The band gap and volume per atom of crystals of space group P1

The band gap and volume per atom of 11 crystals of space group P1 are shown below. They were computed with VASP at the PBE+D3(BJ) level.

```
crystal      band gap (eV)  volume per atom (Å³)
Li4H4SeSO10          4.246                  10.6
ZrHfBr2Cl6           3.214                  28.8
Zr2Br3Cl5            3.075                  29.6
Zr2Br5Cl3            2.799                  30.8
YTaBr3Cl5            1.409                  30.0
SbI3Cl5F3            1.292                  29.9
GaIn3Se4             0.762                  25.1
Mo3Se2S4             0.761                  18.1
In2Sb2Te5S           0.000                  30.0
SbAs3P4              0.000                  20.5
TaW2MoS8             0.000                  17.5
```

No clear link between the band gap and the volume per atom appears in these data. The volume per atom of Zr2Br5Cl3 is 30.8 Å³. This is the largest value in the table. The volume per atom of Li4H4SeSO10 is the smallest, at 10.6 Å³.